**Computed effective hole mass and band gap for a set of crystals that contain magnesium**

For 9 crystals that contain magnesium, the effective hole mass and band gap listed here were obtained from calculations with mBEEF, carried out in VASP.

| crystal | hole mass (mₑ) | band gap (eV) |
|---|---|---|
| MgV2O6 (C2/m) | 3.392 | 2.8 |
| MgZnSi2Sb2As2 (C2) | 0.239 | 0.9 |
| MgPb2S3 (P-3m1) | 0.258 | 0.9 |
| MgSe (zinc blende) | 0.630 | 3.8 |
| MgCd2HgS4 (I-42m) | 0.594 | 1.8 |
| MgCu2SiS4 (I-42m) | 0.867 | 2.4 |
| Ba2MgS3 (P-3m1) | 0.666 | 2.8 |
| La2MgHfO6 (R3) | 1.196 | 4.9 |
| Sr2MgS3 (P-3m1) | 0.619 | 3.3 |

A tendency is apparent: the band gap is mostly larger in those crystals where the effective hole mass is larger. The tendency does not hold for MgCu2SiS4 and Sr2MgS3. With an effective hole mass of 0.867 mₑ, MgCu2SiS4 lies above Sr2MgS3 at 0.619 mₑ, yet the band gap of MgCu2SiS4 is smaller, with 2.4 eV against 3.3 eV. At the upper end of the range in effective hole mass stands MgV2O6, with 3.392 mₑ. At the lower end stands MgZnSi2Sb2As2, with 0.239 mₑ.

Some of these crystals exist only on paper, and calculations of this type do not indicate whether all of them can be produced.